**Computed densities of states near the Fermi level for crystals that contain sulfur**

The table below lists the densities of states near the Fermi level of 12 crystals that contain sulfur, calculated at the optB86b-vdW level with VASP 6.6.1. The geometries were taken from earlier relaxations performed with r2SCAN. The mean atomic mass given in the table follows from the composition alone and does not depend on the calculations.

```
crystal       structure  mean atomic mass (u)  DOS within 0.2 eV of the Fermi level (states/eV per atom)
Na2Mg3P2S        P4/mmm                  26.6                                                       0.19
Mg3Cu2P2S        P4/mmm                  36.8                                                       0.43
ScS           rock salt                  38.5                                                       0.54
Sc3S2              R-3m                  39.8                                                       0.96
Mg3Ag2P2S        P4/mmm                  47.8                                                       0.37
Cu3AsS4           P-43m                  49.2                                                       0.31
Zn2SeS           P4/nmm                  60.4                                                       0.26
GeAs2Te2S2        I-4m2                  77.4                                                       0.36
ZnCu2PbSe2S2       Fmm2                  77.7                                                       0.32
ZnHgTeS             R3m                 106.4                                                       0.06
Hg3SnTe2S2       P4/mmm                 130.0                                                       0.39
Hg4Te2SeS          C2/m                 146.1                                                       0.57
```

The data do not reveal a clear dependence of the mean atomic mass on the density of states near the Fermi level.